## Crystals that contain copper and their elastic constant C44, shear modulus and maximum zone-centre phonon frequency without LO shift

The table below lists 12 crystals that contain copper with their elastic constant C44, shear modulus and maximum zone-centre phonon frequency without LO shift. All values were calculated with PET-OMat-S in UPET.

| crystal | C44 (GPa) | shear modulus (GPa) | max. phonon at Γ, no LO shift (cm⁻¹) |
|---|---|---|---|
| TiCuW (P4/nmm) | 84 | 79.83 | 280 |
| NiCu2Pt (P4/mmm) | 93 | 63.54 | 237 |
| AlCuRh (P3m1) | 50 | 59.43 | 355 |
| Cu4SnN4 (P-43m) | 51 | 51.57 | 572 |
| Cu4Pd (I4/m) | 72 | 46.98 | 218 |
| NiCu2Ag (P-3m1) | 37 | 46.24 | 262 |
| Al3NiCu2 (P4/mmm) | 87 | 41.37 | 347 |
| Al6CoCuMo (I4mm) | 46 | 32.86 | 339 |
| NaCu2 (cubic Laves) | 31 | 28.28 | 237 |
| Cu2SnBi (P-6m2) | 35 | 27.67 | 212 |
| MnCuTeSe (R3m) | 22 | 24.93 | 204 |
| TiCdCu2Te4 (I-42m) | 15 | 12.15 | 274 |

The highest shear modulus in the table belongs to TiCuW (79.83 GPa). The lowest shear modulus belongs to TiCdCu2Te4 (12.15 GPa). Crystals with a higher shear modulus tend to have a higher elastic constant C44 as well, though not in every case. The tendency does not hold for AlCuRh and Al3NiCu2. The shear modulus of AlCuRh is 59.43 GPa and that of Al3NiCu2 is 41.37 GPa, but the elastic constant C44 of AlCuRh (50 GPa) is lower than that of Al3NiCu2 (87 GPa). The shear modulus of Cu4Pd (46.98 GPa) is very close to that of NiCu2Ag (46.24 GPa). Their elastic constant C44, 72 GPa and 37 GPa, is clearly different.